Calculated work function and density of states near the Fermi level of films with (110) faces

Below are the calculated work function and density of states near the Fermi level of 9 films with (110) faces. All values come from LDA calculations in VASP 6.6.1. The crystal structures were relaxed beforehand with r2SCAN.

| crystal | crystal structure | film | work function (eV) | DOS within 0.2 eV of the Fermi level (states/eV per atom) |
|---|---|---|---|---|
| NiH(110) | rock salt | 11.7 Å | 4.83 | 0.5 |
| TiSi(110) | Pnma | 9.5 Å | 4.28 | 0.6 |
| TiTaC2(110) | P4/mmm | 8.8 Å | 4.23 | 0.2 |
| Ni3Sn4(110) | C2/m | 3.8 Å | 4.63 | 0.7 |
| TiSi2(110) | Fddd | 6.2 Å | 4.99 | 0.5 |
| GaFe(110) | CsCl type | 6.1 Å | 4.86 | 1.4 |
| MgSc(110) | CsCl type | 15.1 Å | 3.90 | 1.5 |
| Ru(110) | fcc | 16.0 Å | 4.71 | 1.2 |
| Mg2TaPt3(110) | P4/mmm | 8.1 Å | 4.70 | 0.6 |

MgSc(110) shows the highest density of states near the Fermi level in the table, 1.5 states/eV per atom, while TiTaC2(110) shows the lowest, 0.2 states/eV per atom. No clear link between the density of states near the Fermi level and the work function is apparent in these data.